We calculate the volumes per atom of 12 crystals that contain selenium with MACE-MPA-0+D3(BJ) in MACE 0.3.16, and the following table reports the results. The column of mean atomic masses follows from the formulas and owes nothing to the calculations.

| crystal | structure | volume per atom (Å³) | mean atomic mass (u) |
|---|---|---|---|
| Zn2CdHgSe3S | Pm | 24.89 | 89.09 |
| Ga2TeSe | R3m | 26.96 | 86.50 |
| Cd4HgSe5 | Cm | 29.10 | 104.51 |
| SiSeS | Ima2 | 26.56 | 46.37 |
| MgCdSe2 | P3m1 | 27.55 | 73.66 |
| In8Se5S3 | Cm | 29.15 | 88.10 |
| AlInSe2 | Cm | 27.60 | 74.94 |
| Tl8TeSe4S3 | P3m1 | 30.95 | 135.92 |
| TiSn2Se2S4 | Cm | 21.83 | 63.50 |
| BeCd3Se2S2 | Cmm2 | 23.43 | 71.04 |
| Mg3Zn3Se5O | R32 | 21.10 | 56.66 |
| LaSc3Se6 | Imm2 | 25.13 | 74.76 |

Crystals with a larger volume per atom mostly have a higher mean atomic mass as well. One exception concerns MgCdSe2 and Zn2CdHgSe3S: MgCdSe2 has the larger volume per atom, 27.55 Å³ compared with 24.89 Å³, but its mean atomic mass, 73.66 u, is lower than the 89.09 u of Zn2CdHgSe3S. Tl8TeSe4S3 shows the largest volume per atom in the table (30.95 Å³), while Mg3Zn3Se5O shows the smallest (21.10 Å³).